## Crystals that contain lithium: calculated shear modulus, elastic constant C44 and bulk modulus

This table collects the shear modulus, elastic constant C44 and bulk modulus of 11 crystals that contain lithium. Each value was calculated in UPET with PET-OMat-S.

```
crystal            shear modulus (GPa)  C44 (GPa)  bulk modulus (GPa)
LiMgP (P4/nmm)                      46       57.6               59.14
Li4CuAgBi2 (R3m)                    15       13.4               41.52
Li2MgGe2Pb (R3m)                    20       18.9               37.22
Li3Bi (Fm-3m)                       20       38.1               27.30
LiInSe2 (I-42d)                     13       19.7               30.87
LiGaTe2 (I-42d)                     14       19.7               26.78
Li2TaSbO6 (R3)                     107      132.7              140.61
LiScCoH5 (P4/nmm)                   35       26.7               53.14
Li3Mg5 (P3m1)                       14       12.7               25.37
Li2MnSn (Heusler)                   19       53.5               39.50
LiIn2Pd (Heusler)                   25       46.8               66.66
```

Among these crystals, Li2TaSbO6 has the highest elastic constant C44, at 132.7 GPa, and Li3Mg5 the lowest, at 12.7 GPa. For most pairs of crystals, the one with the higher shear modulus also has the higher elastic constant C44. The trend does not hold for LiScCoH5 and Li2MnSn. Although the shear modulus of LiScCoH5 is higher, at 35 GPa compared with 19 GPa, its elastic constant C44 is lower: 26.7 GPa against 53.5 GPa.